The following data cover 17 point defects in crystals that contain gold. For each crystal they give the maximum shift of a host atom and defect formation energy, calculated with PBEsol in VASP.

| crystal | crystal structure | defect | max. shift of a host atom (Å) | defect formation energy (eV) |
|---|---|---|---|---|
| KAuCl4 | P2_1/c | K interstitial, cell of 25 atoms | 1.16 | −2.44 |
| CaAl9CoAu | P-6m2 | Co-on-Al antisite (10-fold site), cell of 24 atoms | 0.43 | −0.56 |
| Cu2AuSn3 | P6_3/mmc | Au-on-Cu antisite, cell of 36 atoms | 0.10 | −0.19 |
| InAuSb2 | P3m1 | Sb-on-In antisite, cell of 36 atoms | 0.11 | −0.18 |
| Ag6AuPd | P4/mmm | Pd-on-Au antisite, cell of 32 atoms | 0.02 | −0.03 |
| NaAu2 | cubic Laves | Na-on-Au antisite, cell of 24 atoms | 0.08 | 0.06 |
| BeAuSb | Cmc2_1 | Au vacancy, cell of 23 atoms | 0.39 | 0.14 |
| In3Au2Sn | R3m | Au-on-In antisite (site 1 of 3), cell of 24 atoms | 0.10 | 0.31 |
| CsAuCl3 | I4/mmm | Cl interstitial, cell of 31 atoms | 2.38 | 0.60 |
| YAgAu4 | F-43m | Ag vacancy, cell of 23 atoms | 0.01 | 0.73 |
| CuAu3 | Cu3Au type | Au vacancy, cell of 31 atoms | 0.09 | 0.80 |
| Ag7Au | Pmm2 | Au vacancy, cell of 31 atoms | 0.05 | 1.00 |
| Na2AuSn | F-43m | Au vacancy, cell of 31 atoms | 0.13 | 1.49 |
| RbAuSe | Cmcm | Rb vacancy, +1.6% biaxial strain in the (100) plane, cell of 23 atoms | 0.46 | 2.74 |
| BaAu2 | P6/mmm | Ba vacancy, cell of 35 atoms | 0.07 | 3.50 |
| Au | I4/mmm | C interstitial, +1.6% biaxial strain in the (001) plane, cell of 28 atoms | 0.13 | 4.43 |
| SrAu2O4 | I4_1/a | Au interstitial, cell of 29 atoms | 0.75 | 4.90 |

Within this table, the maximum shift of a host atom and the defect formation energy show no evident correlation. At 4.90 eV, the defect formation energy of the Au interstitial in SrAu2O4 is the highest in the set. At −2.44 eV, that of the K interstitial in KAuCl4 is the lowest. Only neutral defects are treated. The reference for the exchanged atoms is the pure elements.